**Computed densities of states near the Fermi level, crystals that contain tantalum**

Here we list 12 crystals that contain tantalum together with their densities of states near the Fermi level. The values are results of rev-vdW-DF2 calculations that we run in VASP. A relaxation with r2SCAN provides the crystal structures for these calculations. The mean atomic mass needs no calculation, since the formula fixes it.

| crystal | structure | DOS within 0.2 eV of the Fermi level (states/eV per atom) | mean atomic mass (u) |
|---|---|---|---|
| TaSi2 | P6_222 | 0.35 | 79.04 |
| Ta3AgPtW3 | Pmmm | 0.81 | 174.66 |
| TaW2Mo2 | C2/m | 0.45 | 148.11 |
| Ta3W2 | Fmmm | 0.85 | 182.11 |
| TaWC2 | P4/mmm | 0.40 | 97.20 |
| Ba2TaRuO6 | P4/mmm | 0.35 | 65.27 |
| Ta2NbC3 | P-3m1 | 0.33 | 81.81 |
| Ta2VC3 | P-3m1 | 0.42 | 74.81 |
| Ta2N | P-31m | 0.35 | 125.30 |
| TaC | rock salt | 0.31 | 96.48 |
| ZrTaInC | P-6m2 | 0.36 | 99.75 |
| TaAg3 | Cu3Au type | 1.85 | 126.14 |

The table shows a tendency for density of states near the Fermi level and mean atomic mass to rise together. One departure is seen for Ta2VC3, whose density of states near the Fermi level of 0.42 states/eV per atom is higher than the 0.35 states/eV per atom of Ta2N, while its mean atomic mass of 74.81 u is lower than the 125.30 u of Ta2N. The table places TaAg3 at one end of the density of states near the Fermi level range, with 1.85 states/eV per atom, and TaC at the other, with 0.31 states/eV per atom.